# Results for crystals that contain tantalum: elastic constant C11, minimum optical phonon frequency and elastic constant C12

For 13 crystals that contain tantalum, the elastic constant C11, minimum optical phonon frequency and elastic constant C12 were calculated with PET-OMat-S using UPET, and the results are collected in the table below.

```
crystal             C11 (GPa)  min. optical phonon at Γ (cm⁻¹)  C12 (GPa)
TiTaAl3Co3 (P-4m2)        187                           103.61        128
TaAlNiRu (P4mm)           254                           131.86        137
TaMn6PtN2 (P4/mmm)        266                            85.70         76
Ta2Ir (I4/mcm)            330                            67.80        229
Hf5TaSi2C4 (P-3m1)        330                            46.82        106
Ta2Mo3 (R-3m)             344                           147.57        168
Ta3NbN2 (P3m1)            358                            47.21        157
TaAlN2 (P-6)              370                           128.02        205
Ta2NbC3 (P-62c)           380                           117.23        193
Ta3NbC4 (P4/mmm)          532                           105.76        254
TaVCN (P3m1)              572                           194.88        179
Ta2W3CN4 (P3m1)           617                            65.08        206
Ta5MoN6 (P-6m2)           623                            62.60        196
```

The highest elastic constant C11 in the table belongs to Ta5MoN6, at 623 GPa, and the lowest to TiTaAl3Co3, at 187 GPa. Sorting the table by elastic constant C11 shows the elastic constant C12 generally increasing as well, with some exceptions. Compare TaVCN with Ta2Ir: the former has the higher elastic constant C11, at 572 GPa against 330 GPa, but its elastic constant C12 of 179 GPa is lower than the 229 GPa of Ta2Ir. Averaged over the 3 crystals that contain aluminium, the elastic constant C11 is 270 GPa. The remaining crystals average 435 GPa.